# The maximum shift of a host atom, outward shift of the neighbours and defect formation energy of point defects in crystals that contain tin

The table lists the maximum shift of a host atom, outward shift of the neighbours and defect formation energy of 11 point defects in crystals that contain tin, calculated with PET-MAD-S 1.6 in UPET.

| crystal | crystal structure | defect | max. shift of a host atom (Å) | mean outward shift of neighbours (Å) | defect formation energy (eV) |
|---|---|---|---|---|---|
| Si7GeSn2 | Imm2 | Si vacancy (site 4 of 7), cell of 29 atoms | 2.3 | -0.596 | 2.198 |
| Si5Sn | P-3m1 | Si vacancy (site 5 of 5), cell of 35 atoms | 2.1 | -0.587 | 1.261 |
| SiGe2Sn | P-4m2 | Si vacancy, cell of 31 atoms | 0.4 | -0.317 | 2.261 |
| AgSnBi | R-3m | Ag-on-Sn antisite, cell of 24 atoms | 0.2 | -0.098 | 0.654 |
| MgCu4Sn | F-43m | Cu vacancy, cell of 23 atoms | 0.1 | -0.058 | 0.940 |
| InAg6Sn | P4/mmm | Ag vacancy (next to 8 Ag and 4 Sn), cell of 31 atoms | 0.1 | -0.038 | 0.422 |
| MgSnAs2 | R3m | As vacancy (next to 3 Mg and 1 Sn), cell of 27 atoms | 0.4 | 0.018 | 1.171 |
| ZnSnTeC | R3m | Sn-on-Zn antisite, cell of 28 atoms | 0.2 | 0.049 | 1.775 |
| SnPb4TeSe4 | R3m | Te-on-Se antisite (site 3 of 4), cell of 30 atoms | 0.1 | 0.107 | 0.425 |
| GeSn2C | P-4m2 | Sn-on-Ge antisite, cell of 32 atoms | 0.1 | 0.131 | 0.695 |
| ZrSnSe4 | – | Sn vacancy, sheet, cell of 35 atoms | 0.9 | 0.211 | 3.158 |

In the table, the highest defect formation energy belongs to the Sn vacancy in ZrSnSe4 (3.158 eV) and the lowest defect formation energy to the Ag vacancy in InAg6Sn (0.422 eV). The defect formation energy and the maximum shift of a host atom tend to increase together across the table. The tendency does not hold for the Si vacancy in SiGe2Sn and the Si vacancy in Si5Sn: the defect formation energy of the Si vacancy in SiGe2Sn is higher (2.261 eV against 1.261 eV), but its maximum shift of a host atom, 0.4 Å, is smaller than that of the Si vacancy in Si5Sn, 2.1 Å. The Cu vacancy in MgCu4Sn and the Ag-on-Sn antisite in AgSnBi form another exception. Although the defect formation energy of the Cu vacancy in MgCu4Sn is higher (0.940 eV against 0.654 eV), its maximum shift of a host atom is smaller (0.1 Å against 0.2 Å). The defects are neutral, and their energies refer to atoms exchanged with the pure elements.